# Calculated formation energy and mean nearest-neighbour distance for crystals that contain bismuth

Below are formation energy and mean nearest-neighbour distance of 13 crystals that contain bismuth. None of the values is measured. They were computed in VASP 6.6.1 with PBEsol.

```
crystal        structure  formation energy (eV/atom)  mean nearest-neighbour distance (Å)
TiAl2Bi3O9        P4/mmm                       -2.14                               2.0396
TaNbBi2O8           P2/c                       -2.13                               1.9355
Al2Ga5BiO12           R3                       -2.09                               1.9359
Bi2O3            P-42_1c                       -1.27                               2.1359
Bi4IBr3O4             Pm                       -1.14                               2.4883
ZnBi2O6           Pmn2_1                       -0.92                               2.0849
KBi2         cubic Laves                       -0.30                               3.5336
ZnPd6BBi             P-6                       -0.27                               2.4237
AuPdSn4Bi4            C2                       -0.13                               2.8432
LiNiRhBi           F-43m                       -0.11                               2.6817
BiSb3                R3m                        0.00                               2.9681
Ga4Bi3Sb            I4mm                        0.04                               2.8774
Zn6Bi3As            R-3m                        0.24                               2.6050
```

Sorting by formation energy roughly sorts by mean nearest-neighbour distance too. The crystals with a higher formation energy mostly show a larger mean nearest-neighbour distance. Not every pair fits. For Zn6Bi3As, the formation energy is 0.24 eV/atom, higher than the -0.30 eV/atom of KBi2. Its mean nearest-neighbour distance of 2.6050 Å is smaller than the 3.5336 Å of KBi2. A mean formation energy of -1.61 eV/atom holds for the 6 crystals that contain oxygen. The remaining ones average -0.08 eV/atom.